Crystals of space group P2_1 that contain nitrogen: lattice parameter b, volume per atom and lattice parameter c

Below are lattice parameter b, volume per atom and lattice parameter c of 13 crystals of space group P2_1 that contain nitrogen. All values were calculated in UPET with PET-OMAD-S.

```
crystal    b (Å)  volume per atom (Å³)  c (Å)
ZnH4SN2    6.114                  9.92  7.026
MgZnSi2N4  5.018                 10.47  6.355
Zn2SiGeN4  5.098                 10.78  6.332
ZnH4SeN2   6.391                 10.90  7.161
Mg2SiGeN4  5.075                 11.21  6.555
Pt2AsN3    5.156                 11.71  5.281
Zn3MoN4    5.372                 12.30  6.565
Cd2SiGeN4  5.337                 12.42  6.774
YAlGaN3    5.182                 12.72  5.846
ZnTeH4N2   6.885                 12.76  7.400
SiGeN2O    4.989                 12.89  5.381
Al2GaPN2   5.420                 13.30  5.811
Ga4AsPN2   5.747                 15.71  6.961
```

- A larger lattice parameter c tends to go with a larger lattice parameter b, with some exceptions.
- Compared with Al2GaPN2, Mg2SiGeN4 has the larger lattice parameter c (6.555 Å against 5.811 Å), yet its lattice parameter b of 5.075 Å is smaller than the 5.420 Å of Al2GaPN2.
- Likewise, MgZnSi2N4 has a larger lattice parameter c than Pt2AsN3 (6.355 Å against 5.281 Å), and its lattice parameter b (5.018 Å) is nonetheless smaller than that of Pt2AsN3 (5.156 Å).
- The 3 crystals that contain hydrogen have a mean lattice parameter c of 7.196 Å, the others one of 6.186 Å.